We calculated the formation energy, density and mean nearest-neighbour distance of 10 crystals of space group R3m that contain selenium with PBEsol, using SIESTA 5.4.2, and collect the results here. Unlike the other columns, the mean atomic mass is taken from the formula rather than calculated.

```
crystal,formation energy (eV/atom),density (g/cm³),mean atomic mass (u),mean nearest-neighbour distance (Å)
BiSbSe3,0.005,7.1,113.53,2.89
AuSbSe2,-0.028,8.6,119.17,2.75
InSbSe3,-0.061,6.3,94.70,2.81
CuGe4Te2Se3,-0.138,6.2,84.62,2.78
Hg4Te3Se,-0.179,7.9,158.02,2.76
Ge4PbTe2Se3,-0.256,6.4,98.98,2.84
Cd2Hg3Se2S3,-0.405,6.6,108.07,2.58
Zn3Cd2Te2Se3,-0.422,5.5,91.31,2.56
Cd4TeSeS2,-0.514,5.3,90.04,2.59
Mg2Zn3SeS4,-0.995,3.5,45.20,2.38
```

Crystals with a higher formation energy mostly have a larger mean nearest-neighbour distance as well, though the trend is not strict. The trend does not hold for AuSbSe2 and Ge4PbTe2Se3. With -0.028 eV/atom against -0.256 eV/atom, AuSbSe2 has the higher formation energy, and still its mean nearest-neighbour distance, at 2.75 Å, is smaller than that of Ge4PbTe2Se3, at 2.84 Å. The mean formation energy is -0.638 eV/atom for the 3 crystals that contain sulfur and -0.154 eV/atom for all others. Of all the crystals listed, BiSbSe3 has the highest formation energy (0.005 eV/atom) and Mg2Zn3SeS4 the lowest (-0.995 eV/atom).